The following table holds minimum direct gap, ionisation energy and electron affinity of 9 films that contain sulfur, as computed with MS2 in GPAW. The structures come from an earlier relaxation with PBEsol, a different method from the one used here.

| crystal | crystal structure | film | minimum direct gap (eV) | ionisation energy (eV) | electron affinity (eV) |
|---|---|---|---|---|---|
| Na2S(111) | – | 11 Å, Na at the surface | 2.9 | 4.170 | 1.280 |
| RbAuS(100) | – | 10 Å, Au at the surface | 2.2 | 4.314 | 2.074 |
| PbS(110) | rock salt | 12.5 Å | 1.1 | 4.597 | 3.461 |
| Rb3Tl2AuS3(100) | – | 10 Å, Tl at the surface | 0.5 | 4.614 | 4.380 |
| InCuSeS(11-20) | P3m1 | 8.0 Å | 0.7 | 5.142 | 4.411 |
| Na4Ag2S3(111) | – | 11 Å, Ag at the surface | 1.0 | 5.371 | 4.373 |
| CdZnS2(11-20) | P3m1 | 7.9 Å | 2.5 | 6.297 | 3.763 |
| GeS2(110) | I-42d | 9.8 Å | 2.4 | 6.881 | 4.521 |
| Ti3S2O4(001) | – | 7 Å, S at the surface | 1.4 | 7.103 | 5.734 |

The table shows the ionisation energy mostly following the electron affinity: larger electron affinity, higher ionisation energy. Compare Rb3Tl2AuS3(100) with CdZnS2(11-20): the electron affinity of Rb3Tl2AuS3(100) is larger (4.380 eV against 3.763 eV), and still its ionisation energy is lower, at 4.614 eV against 6.297 eV. For the electron affinity, Ti3S2O4(001) leads the table with 5.734 eV, and Na2S(111) comes last with 1.280 eV.